For this exercise we take 8 crystals of space group P2_13 and tabulate their formation energy and volume per atom, values that were calculated with PET-OMat-S using UPET. Unlike the other columns, the mean atomic mass needs no calculation of this kind, since it follows from the formula.

<table>
<tr><th>crystal</th><th>formation energy (eV/atom)</th><th>volume per atom (Å³)</th><th>mean atomic mass (u)</th></tr>
<tr><td>NiSi</td><td>-0.40</td><td>11.43</td><td>43</td></tr>
<tr><td>PdSi</td><td>-0.37</td><td>14.52</td><td>67</td></tr>
<tr><td>PtSi</td><td>-0.44</td><td>15.37</td><td>112</td></tr>
<tr><td>WGe</td><td>0.12</td><td>15.68</td><td>128</td></tr>
<tr><td>MgPt</td><td>-0.71</td><td>16.46</td><td>110</td></tr>
<tr><td>PdSbSe</td><td>-0.41</td><td>22.07</td><td>102</td></tr>
<tr><td>BaPtP</td><td>-1.09</td><td>24.14</td><td>121</td></tr>
<tr><td>BaPtSi</td><td>-0.88</td><td>25.45</td><td>120</td></tr>
</table>

- Broadly speaking, the crystals with a larger volume per atom are those with a lower formation energy, though the link is a tendency rather than a rule.
- One exception is WGe compared with NiSi. Its volume per atom of 15.68 Å³ exceeds the 11.43 Å³ of NiSi, while its formation energy of 0.12 eV/atom is higher than the -0.40 eV/atom of NiSi.
- The 4 crystals that contain platinum have a mean volume per atom of 20.36 Å³, while the others average 15.93 Å³.